Calculated values (PET-OMAD-S, UPET) of the lattice parameter c and volume per atom are tabulated for 8 crystals of space group C222 that contain carbon.

| crystal | c (Å) | volume per atom (Å³) |
|---|---|---|
| TiTaSiC3 | 4.6509 | 12.415 |
| Si3GeC2 | 4.7843 | 13.298 |
| Si10SnC | 5.3606 | 18.816 |
| Ti2CO6 | 5.7385 | 15.046 |
| Ti8CN3 | 5.8333 | 12.528 |
| Nb8CN5 | 6.1865 | 11.793 |
| Nb8C3N3 | 6.2131 | 12.011 |
| Sn2Se6C | 7.1529 | 32.938 |

Of all entries, the lattice parameter c is largest for Sn2Se6C, at 7.1529 Å, and smallest for TiTaSiC3, at 4.6509 Å. No clear relation between the volume per atom and the lattice parameter c is seen in this table. The volume per atom of TiTaSiC3 (12.415 Å³) is close to that of Ti8CN3 (12.528 Å³). Their lattice parameters c, 4.6509 Å and 5.8333 Å, differ clearly. Averaged over the 3 crystals that contain silicon, the lattice parameter c is 4.9319 Å. Over the remaining crystals it is 6.2249 Å.